**Crystals that contain palladium: net spin moments per atom**

For 13 crystals that contain palladium, r2SCAN calculations in the unnamed code yield the net spin moments per atom shown in the table. A prior PBE relaxation fixes the structures used here. The calculations do not produce the mean atomic mass. The formula determines it.

```
crystal	net moment per atom (μB)	mean atomic mass (u)
MnNiPd2O4 (C2/m)	0.6	49
PrPd2Sb2 (I4/mmm)	0.5	119
La4CoPdO8 (C2/m)	0.2	61
FePd3 (P4/mmm)	0.0	94
Co3Ni2Pd2 (I4mm)	1.1	72
MnFe4Pd11 (Cm)	1.3	91
FePd2Pt (Fmmm)	1.1	116
FePdPt (Cm)	1.3	119
NiPd (R-3m)	0.6	83
MnFe2Pd7Pt2 (Pmm2)	1.2	108
Co2Au4Pd3Sb3 (P3m1)	0.3	133
Fe2PdPt5 (Fmmm)	1.0	149
FePd3 (Pmmm)	1.1	94
```

These results do not tie the net spin moment per atom to the mean atomic mass in any consistent way. Averaged over the 4 crystals that contain platinum, the net spin moment per atom is 1.1 μB. The other crystals average 0.6 μB.